## Sheets that contain selenium: mean nearest-neighbour distance, interlayer binding energy and layer spacing

Below you'll find mean nearest-neighbour distance, interlayer binding energy and layer spacing for 12 sheets that contain selenium. These are calculated values. I used GPAW with PBE+D3(BJ).

\begin{tabular}{lrrrr}
\hline
crystal & form & mean nearest-neighbour distance (Å) & binding energy of the two layers (J/m²) & layer spacing (Å) \\
\hline
ScSbTeSe2 & parallel, Te over Sb & 2.7988 & 0.38 & 9.81 \\
In2SeS & turned 180°, Se over S & 2.5928 & 0.19 & 8.95 \\
ZrSeS & parallel, Se over Zr & 2.5980 & 0.36 & 6.06 \\
GaInTeSe & turned 180°, Se over In & 2.6346 & 0.30 & 8.41 \\
ZrTeSe & turned 180°, Te over Zr & 2.7623 & 0.42 & 6.67 \\
WTeSe & parallel, Te over a hollow & 2.6028 & 0.59 & 6.62 \\
In2TeSe & parallel, Se over Te & 2.7461 & 0.18 & 9.35 \\
InSbTeSe2 & parallel, Te over In & 2.8440 & 0.38 & 9.67 \\
GaInSe2 & parallel, Se over In & 2.5711 & 0.30 & 8.16 \\
GeSeS & turned 180°, Se over S & 2.4762 & 0.21 & 6.60 \\
NbSe2 & turned 180°, Se over a hollow & 2.5924 & 0.61 & 6.13 \\
MoSeS & parallel, S over Mo & 2.4457 & 0.53 & 6.16 \\
\hline
\end{tabular}

- For layer spacing, ScSbTeSe2 is at the top with 9.81 Å. ZrSeS is at the bottom with 6.06 Å.
- There is a rough trend. A larger mean nearest-neighbour distance mostly comes with a larger layer spacing.
- Compare ZrSeS with GaInSe2. ZrSeS has a larger mean nearest-neighbour distance (2.5980 Å against 2.5711 Å). Its layer spacing, though, is smaller: 6.06 Å against 8.16 Å.
- ZrTeSe and In2SeS are another exception. ZrTeSe has the larger mean nearest-neighbour distance, 2.7623 Å against 2.5928 Å. Still, its layer spacing is smaller, 6.67 Å against 8.95 Å.
- The 5 crystals that contain indium have a mean layer spacing of 8.91 Å. The others average 6.86 Å.
- The mean nearest-neighbour distance is almost equal for In2SeS (2.5928 Å) and WTeSe (2.6028 Å). The layer spacing is not. It is 8.95 Å for In2SeS and 6.62 Å for WTeSe.